Computed maximum zone-centre phonon frequency without LO shift and Debye temperature of crystals of four elements

I calculated the maximum zone-centre phonon frequency without LO shift and Debye temperature of 19 crystals of four elements with PET-OMat-S+D3(BJ), using UPET, and collected the results in the following table.

| crystal | max. phonon at Γ, no LO shift (cm⁻¹) | elastic Debye temperature (K) |
|---|---|---|
| CsRbPb2I6 (Pmn2_1) | 118.72 | 106.9 |
| Cd3Hg3Te4S2 (Pm) | 260.79 | 146.6 |
| Bi3SbTe5Se (Cm) | 158.75 | 161.5 |
| Cd4TeSe2S (Pm) | 263.18 | 174.5 |
| Cd5HgSeS5 (Cm) | 289.60 | 191.6 |
| Mg3HgSeS3 (Pm) | 355.06 | 235.7 |
| Zn4Te2SeS (P-42m) | 265.40 | 246.1 |
| AlInSbAs (P3m1) | 298.79 | 246.4 |
| Zn6Te2Se3S (P3m1) | 315.38 | 246.7 |
| K2GaAgF6 (Fm-3m) | 525.96 | 247.8 |
| MgZn3Be2Se6 (P31m) | 499.86 | 303.3 |
| Al7Sb3As3P (P1) | 407.86 | 344.9 |
| Al3Ga3As5P (P3m1) | 436.59 | 363.4 |
| K2MgFeF6 (C2/m) | 453.54 | 419.1 |
| Ti2NiPtSi2 (Pmc2_1) | 435.70 | 487.0 |
| SiGeSnN4 (Pm) | 941.22 | 496.4 |
| Sr2VGaO6 (Fm-3m) | 805.37 | 614.2 |
| Na2GaCoO4 (C2/m) | 564.02 | 630.5 |
| YSc3InN5 (Cm) | 596.29 | 668.8 |

When the crystals were compared, those with a higher Debye temperature mostly also had a higher maximum zone-centre phonon frequency without LO shift. Ti2NiPtSi2 and K2GaAgF6 went against this. With 487.0 K, Ti2NiPtSi2 had a higher Debye temperature than K2GaAgF6, which had 247.8 K. Even so, the maximum zone-centre phonon frequency without LO shift of Ti2NiPtSi2, 435.70 cm⁻¹, was lower than that of K2GaAgF6, 525.96 cm⁻¹. A second departure from the tendency appeared for AlInSbAs against Mg3HgSeS3. The higher Debye temperature belonged to AlInSbAs (246.4 K, compared with 235.7 K for Mg3HgSeS3), but the maximum zone-centre phonon frequency without LO shift we calculated for AlInSbAs (298.79 cm⁻¹) is lower than that for Mg3HgSeS3 (355.06 cm⁻¹). The mean maximum zone-centre phonon frequency without LO shift was 252.70 cm⁻¹ for the 5 crystals that contain tellurium and 480.61 cm⁻¹ for the remaining ones. Of all the crystals in the table, SiGeSnN4 had the highest maximum zone-centre phonon frequency without LO shift (941.22 cm⁻¹), and CsRbPb2I6 had the lowest maximum zone-centre phonon frequency without LO shift (118.72 cm⁻¹). With a Debye temperature of 487.0 K, Ti2NiPtSi2 was almost level with SiGeSnN4, which had 496.4 K. The maximum zone-centre phonon frequency without LO shift of the two, however, was 435.70 cm⁻¹ and 941.22 cm⁻¹, a clear difference.